# Numerical results for crystals that contain vanadium: net spin moment per atom and volume per atom

Listed below are 17 crystals that contain vanadium with their net spin moment per atom and volume per atom, calculated in VASP at the PBE level.

| crystal | structure | net moment per atom (μB) | volume per atom (Å³) |
|---|---|---|---|
| VCrO4 | I4_1md | 0.5 | 9.92 |
| VAl2Ni9 | P4/mmm | 0.0 | 11.18 |
| TaV4Al3 | I4/mcm | 0.0 | 15.08 |
| V3CrP3 | C2/m | 0.0 | 12.87 |
| V3Al2NiB | Fd-3m | 0.0 | 12.45 |
| Ti2NbVS8 | Pmmm | 0.1 | 19.52 |
| TaV3Pd2C | Fd-3m | 0.0 | 13.93 |
| VAg3 | Cu3Au type | 0.9 | 17.61 |
| V6Al2Fe4B | Fd-3m | 0.0 | 12.17 |
| Hf2TiVO8 | P-42m | 0.1 | 10.52 |
| VCrNi9Mo | R3m | 0.0 | 11.43 |
| Ca3V6AlCu2 | C2/m | 0.0 | 18.41 |
| Nb6V3Ni3C2 | Imm2 | 0.0 | 13.88 |
| VZn9Au4 | C2/m | 0.1 | 16.29 |
| VMoN2 | P4/mmm | 0.1 | 9.58 |
| V7Fe3B8 | P6/mmm | 0.1 | 9.16 |
| Ca2VMnO6 | P4/mmm | 0.3 | 10.90 |

The volume per atom is largest for Ti2NbVS8, at 19.52 Å³, and smallest for V7Fe3B8, at 9.16 Å³. No consistent trend connects the net spin moment per atom with the volume per atom here. Splitting the table gives 3 crystals that contain oxygen, with a mean volume per atom of 10.45 Å³. The other crystals average 13.83 Å³.